### On the volume per atom and net spin moment per atom outside the frozen 4f shells of crystals that contain iron

For 9 crystals that contain iron, the volume per atom and net spin moment per atom outside the frozen 4f shells were calculated with PBE, using VASP. The results are collected in the following table. The mean atomic mass was not a result of the calculations. It followed directly from the formula.

| crystal | structure | mean atomic mass (u) | volume per atom (Å³) | net moment per atom, without frozen 4f (μB) |
|---|---|---|---|---|
| TbMn2Fe | R-3m | 81 | 15.1 | 1.039 |
| TbMn2Al9Fe | C2/m | 44 | 15.1 | 0.048 |
| Dy2AlFe | P6_3cm | 102 | 21.2 | 0.230 |
| TmFe6Sn6 | P6/mmm | 94 | 17.4 | 0.000 |
| Tb2FeB2 | Cmc2_1 | 79 | 16.4 | 0.000 |
| ErFe10Ge2 | P4/nmm | 67 | 13.1 | 1.642 |
| TbFe2RhGe2 | Cmmm | 86 | 15.8 | 0.389 |
| Dy6Y4Zn3Fe | P6_3/mmc | 113 | 26.1 | 0.000 |
| Tb3AlFeS7 | P6_3 | 65 | 20.6 | 0.000 |

The volume per atom and the net spin moment per atom outside the frozen 4f shells largely ran against each other: a larger volume per atom usually came with a smaller net spin moment per atom outside the frozen 4f shells. An exception was found in Dy2AlFe and Tb2FeB2. Although the volume per atom was larger for Dy2AlFe (21.2 Å³) than for Tb2FeB2 (16.4 Å³), the net spin moment per atom outside the frozen 4f shells of Dy2AlFe was larger: 0.230 μB against 0.000 μB.